The distance to the site's neighbours, substitution energy and change in volume per atom of copper-doped crystals

Each of the 11 copper-doped crystals below appears with its distance to the site's neighbours, substitution energy and change in volume per atom. The values come from calculations with PET-OMat-S in UPET.

| crystal | crystal structure | defect | mean distance to neighbours (Å) | substitution energy (eV) | change in volume (%) |
|---|---|---|---|---|---|
| Zn2CdTe3 | P3m1 | Cu-doped, cell of 24 atoms | 2.619 | 0.92 | -1.150 |
| Au | fcc | Cu-doped, cell of 27 atoms | 2.885 | -0.10 | -1.024 |
| ZrHg3 | Cu3Au type | Cu-doped, cell of 32 atoms | 3.116 | 1.43 | -0.470 |
| Ir | fcc | Cu-doped, cell of 27 atoms | 2.740 | 0.61 | -0.459 |
| NbN | NiAs type | Cu-doped, cell of 36 atoms | 2.309 | 2.91 | -0.399 |
| Nb3Pt | Pm-3n | Cu-doped, cell of 32 atoms | 2.887 | 2.18 | -0.395 |
| BePdF6 | R-3 | Cu-doped, cell of 32 atoms | 1.958 | 1.13 | -0.280 |
| Al3Ni2 | P-3m1 | Cu-doped, cell of 45 atoms | 2.582 | 0.81 | 0.362 |
| FeNiB | Amm2 | Cu-doped, cell of 24 atoms | 2.494 | 0.66 | 0.487 |
| LiGa2Ni | Heusler | Cu-doped, cell of 32 atoms | 2.608 | 0.72 | 0.876 |
| ZrHfTi2S8 | Pm | Cu-doped, cell of 24 atoms | 2.697 | 4.76 | 1.470 |

In this set, the change in volume per atom does not follow the substitution energy in any recognizable way. Cu-doped ZrHfTi2S8 has the highest substitution energy in the table, 4.76 eV, and Cu-doped Au the lowest, -0.10 eV.